## Computed densities of states near the Fermi level in crystals of two elements

For 8 crystals of two elements I calculated the densities of states near the Fermi level with PBE+D3, using GPAW 26.7.0, and the following table sets out the results. I should add that the structures themselves were relaxed earlier with r2SCAN, not with the method used for these values. The mean atomic mass in the table is not a result of the calculations. It follows directly from the formula.

| crystal | structure | DOS within 0.2 eV of the Fermi level (states/eV per atom) | mean atomic mass (u) |
|---|---|---|---|
| Cu2Pb | I4/mmm | 0.4 | 111 |
| Zn3Bi | I4/mmm | 0.3 | 101 |
| Zn3Sn | I4/mmm | 0.4 | 79 |
| CaAg | Cmcm | 0.6 | 74 |
| MgCu2 | I4/mmm | 0.3 | 50 |
| SiC | rock salt | 0.1 | 20 |
| SiC | NiAs type | 0.1 | 20 |
| Li3Al2 | R-3m | 0.2 | 15 |

If I compare two crystals from the table, the one with the higher density of states near the Fermi level more often than not has the higher mean atomic mass. Compare CaAg and Zn3Bi. The density of states near the Fermi level is 0.6 states/eV per atom for CaAg and 0.3 states/eV per atom for Zn3Bi, the mean atomic mass 74 u and 101 u. Here the crystal with the higher density of states near the Fermi level has the lower mean atomic mass, contrary to the trend.